**Computed density of states near the Fermi level and outward shift of the neighbours for point defects in crystals that contain phosphorus**

Below are 11 point defects in crystals that contain phosphorus with their density of states near the Fermi level and outward shift of the neighbours. We computed them with PBEsol, using VASP.

```
crystal    crystal structure                                            defect  DOS within 0.4 eV of the Fermi level (states/eV per atom)  mean outward shift of neighbours (Å)
CaNi2P2               I4/mmm                      Ni vacancy, cell of 24 atoms                                                      0.472                                   0.0
TaWMoP3                 P3m1                      Ta vacancy, cell of 23 atoms                                                      0.350                                  -0.1
Ga2PN                    R3m                 N-on-P antisite, cell of 28 atoms                                                      0.056                                  -0.3
SrCuP               P6_3/mmc                      Sr vacancy, cell of 23 atoms                                                      0.214                                   0.0
TaWMo4P6                Pmm2         P vacancy (site 3 of 4), cell of 23 atoms                                                      0.522                                   0.0
AlIn2Sb2P               P3m1               In-on-Al antisite, cell of 24 atoms                                                      0.085                                   0.1
In4AsP3                 R-3m  P-on-In antisite (next to 6 P), cell of 32 atoms                                                      0.406                                  -0.1
Al2Ga2PN3               P3m1   P-on-N antisite (site 2 of 3), cell of 32 atoms                                                      0.066                                   0.2
TaNb3AsP3               Pmm2        Nb vacancy (next to 6 P), cell of 31 atoms                                                      0.416                                   0.0
CdSnAsP                  R3m                       P vacancy, cell of 27 atoms                                                      0.306                                  -0.2
Al3Ga3PN5               P3m1   P-on-N antisite (site 1 of 5), cell of 36 atoms                                                      0.105                                   0.3
```

Knowing the outward shift of the neighbours of a crystal here does not tell much about its density of states near the Fermi level. For the 3 crystals that contain gallium, the density of states near the Fermi level averages 0.076 states/eV per atom. The remaining crystals average 0.346 states/eV per atom. The density of states near the Fermi level is highest for the P vacancy in TaWMo4P6, with 0.522 states/eV per atom, and lowest for the N-on-P antisite in Ga2PN, with 0.056 states/eV per atom.